The table below lists the maximum zone-centre phonon frequency without LO shift, lattice parameter a and minimum optical phonon frequency of 13 crystals of space group F-43m that contain oxygen, all calculated with MACE-MPA-0 in MACE 0.3.16.

```
crystal	max. phonon at Γ, no LO shift (cm⁻¹)	a (Å)	min. optical phonon at Γ (cm⁻¹)
K2ZrZnO4	882	8.9995	-171
K2ZrNiO4	909	8.9057	-180
RbSrLaTeO6	712	8.6203	-122
RbSrLaMoO6	792	8.6201	-163
K2MgGeO4	868	8.4618	-168
KBaZrNbO6	791	8.3266	61
KSrNbSbO6	578	8.2637	-124
BaNaTiBiO6	708	8.2185	-87
K2MgSiO4	947	8.1952	-162
BaHfTiSnO6	765	8.1667	-136
ZnAl5O8	730	8.1052	198
NaScHfTiO6	911	7.9149	-330
SiCO4	1299	6.8630	-202
```

K2ZrZnO4 has the largest lattice parameter a in the table, at 8.9995 Å, and SiCO4 has the smallest lattice parameter a, at 6.8630 Å. We looked for a trend between the lattice parameter a and the maximum zone-centre phonon frequency without LO shift here and found none worth stating.

In the phonon table, a negative frequency stands for an imaginary one. Where one appears, the structure is not stable in this form. Whether a given crystal can be made is outside what these calculations reveal, and a few of those listed exist only on paper.